For 12 films that contain hafnium, the density of states near the Fermi level and mean nearest-neighbour distance have been calculated with PBE, using Quantum ESPRESSO. The results are collected in the table below.

| crystal | crystal structure | film | DOS within 0.2 eV of the Fermi level (states/eV per atom) | mean nearest-neighbour distance (Å) |
|---|---|---|---|---|
| HfCoNiSi2(100) | I-4m2 | 7.5 Å | 0.776 | 2.32 |
| HfNbC2(11-20) | P-6m2 | 6.4 Å | 0.618 | 2.14 |
| HfVPb(001) | – | 7 Å, Pb at the surface | 1.476 | 2.83 |
| Hf2TaC3(001) | I4/mmm | 20.6 Å | 0.203 | 2.24 |
| Hf4N3(11-20) | R3m | 8.0 Å | 0.511 | 2.14 |
| Zr2Hf3C5(001) | – | 12 Å, Zr at the surface | 0.152 | 2.29 |
| HfNbCN(110) | P4/mmm | 6.7 Å | 0.442 | 2.19 |
| ZrHfNi2(010) | – | 10 Å, Hf at the surface | 0.884 | 2.64 |
| ZrHf(10-10) | R-3m | 4.6 Å | 1.842 | 2.98 |
| Zr2HfMoC4(010) | Cm | 6.5 Å | 0.399 | 2.11 |
| ZrHf2Si3(001) | – | 8 Å, Zr at the surface | 0.840 | 2.56 |
| Zr2Hf3(001) | C2/m | 14.5 Å | 1.335 | 3.09 |

- Of the crystals in the table, Zr2Hf3(001) has the largest mean nearest-neighbour distance, at 3.09 Å, and Zr2HfMoC4(010) the smallest, at 2.11 Å.
- The table shows a tendency for mean nearest-neighbour distance and density of states near the Fermi level to increase together, though not without exceptions.
- Zr2Hf3C5(001) and HfNbC2(11-20) form an exception: the larger mean nearest-neighbour distance belongs to Zr2Hf3C5(001) (2.29 Å, compared with 2.14 Å), whereas its density of states near the Fermi level (0.152 states/eV per atom) is lower than that of HfNbC2(11-20) (0.618 states/eV per atom).